**Calculated onset of strong absorption and median optical transition energy of crystals that contain oxygen**

Each row of the table below is one of 16 crystals that contain oxygen. The columns give the onset of strong absorption and median optical transition energy, which we calculated with r2SCAN (shifted to the DD-RSH-CAM gap) in VASP.

```
crystal    structure  onset of absorption above 10 per μm (eV)  median optical transition energy (eV)
LiO         P4_2/mnm                                      9.53                                   15.3
Y2TaNbO8          P2                                      6.91                                   11.4
Li3BiO4        I-43m                                      4.39                                   10.5
SiO2          P3_221                                     12.43                                   19.0
Sc2TaNbO8         P2                                      6.57                                   10.4
Ca2GeO4       I4/mmm                                      7.76                                   13.0
Li3TaO4        I-43m                                      8.07                                   12.8
Sr2TaAlO6     P4/mmm                                      6.14                                   12.1
BeO         P4_2/mnm                                     11.87                                   18.8
TeO2        P4_12_12                                      5.06                                    8.1
BaHfAs2O8      P-3m1                                      8.97                                   14.1
BaHfSb2O8      P-3m1                                      6.94                                   12.3
NaO         P4_2/mnm                                      7.54                                   13.5
Li2TaBiO6         R3                                      4.32                                    8.5
Zr3HfO8        I-42m                                      7.00                                   11.1
TaNbIn2O8         P2                                      6.41                                   10.5
```

As a rule, a higher onset of strong absorption went along with a higher median optical transition energy in this table. The rule was a tendency, and it had exceptions. The trend breaks for Sc2TaNbO8 and Sr2TaAlO6. Although the onset of strong absorption of Sc2TaNbO8 is higher (6.57 eV, compared with 6.14 eV for Sr2TaAlO6), the median optical transition energy of Sc2TaNbO8 is lower (10.4 eV, compared with 12.1 eV). Likewise, Li3TaO4 had a higher onset of strong absorption than NaO (8.07 eV versus 7.54 eV). Its median optical transition energy, however, was lower: we obtained 12.8 eV for Li3TaO4 and 13.5 eV for NaO. The onset of strong absorption was highest for SiO2 at 12.43 eV and lowest for Li2TaBiO6 at 4.32 eV.